## Results for point defects in crystals that contain bromine: maximum atomic spin moment and maximum gap near the Fermi level

Using GPAW 26.7.0 with HSE06@PBE, we computed maximum atomic spin moment and maximum gap near the Fermi level for 13 point defects in crystals that contain bromine. The values follow. Prior to these runs, each structure was relaxed with PBE.

| crystal | crystal structure | defect | max. spin moment of an atom (μB) | max. gap near the Fermi level (eV) |
|---|---|---|---|---|
| K3BrCl2 | P-3m1 | Br vacancy, cell of 35 atoms | 0.006 | 4.496 |
| BaBrCl | P4/nmm | Br vacancy, cell of 23 atoms | 0.018 | 4.303 |
| NaLiBrCl | R3m | Br vacancy, cell of 27 atoms | 0.022 | 4.137 |
| Li4Br3Cl | Pm-3m | S-doped, cell of 32 atoms | 0.396 | 4.098 |
| Na6BrCl5 | Cmmm | Pb-doped, cell of 24 atoms | 0.211 | 3.861 |
| CsLiBr2 | P4/nmm | Br vacancy (6-fold site), cell of 31 atoms | 0.023 | 3.800 |
| LiBr | I4/mmm | Se-doped, +2% biaxial strain in the (001) plane, cell of 32 atoms | 0.315 | 3.759 |
| Li4BrCl3 | Cmmm | Te-doped, cell of 32 atoms | 0.320 | 3.749 |
| Cs2Rb2BrCl3 | Pmm2 | 8.33% Te, +0.8% biaxial strain in the (100) plane | 0.332 | 2.880 |
| K5Br2Cl3 | C2/m | 11.1% S | 0.440 | 2.778 |
| CsK3Br4 | Im-3m | S-doped, cell of 32 atoms | 0.430 | 2.568 |
| KNaBr2F8 | I422 | Br interstitial, cell of 25 atoms | 0.304 | 2.160 |
| Cs2ZnBr4 | Pnma | Te-doped, cell of 28 atoms | 0.346 | 1.961 |

With 4.496 eV, the Br vacancy in K3BrCl2 tops the table in maximum gap near the Fermi level. At the bottom is Te-doped Cs2ZnBr4, with 1.961 eV. Broadly, a crystal with a larger maximum gap near the Fermi level has a smaller maximum atomic spin moment.

Compared with the Br interstitial in KNaBr2F8, S-doped Li4Br3Cl has a larger maximum gap near the Fermi level (4.098 eV, 2.160 eV) and still a larger maximum atomic spin moment (0.396 μB, 0.304 μB). Similar maximum gap near the Fermi level, different maximum atomic spin moment: Pb-doped Na6BrCl5 has 3.861 eV and 0.211 μB, the Br vacancy in CsLiBr2 has 3.800 eV and 0.023 μB. For the 8 entries that contain chlorine, the mean maximum gap near the Fermi level comes to 3.788 eV, compared with 2.850 eV for the rest.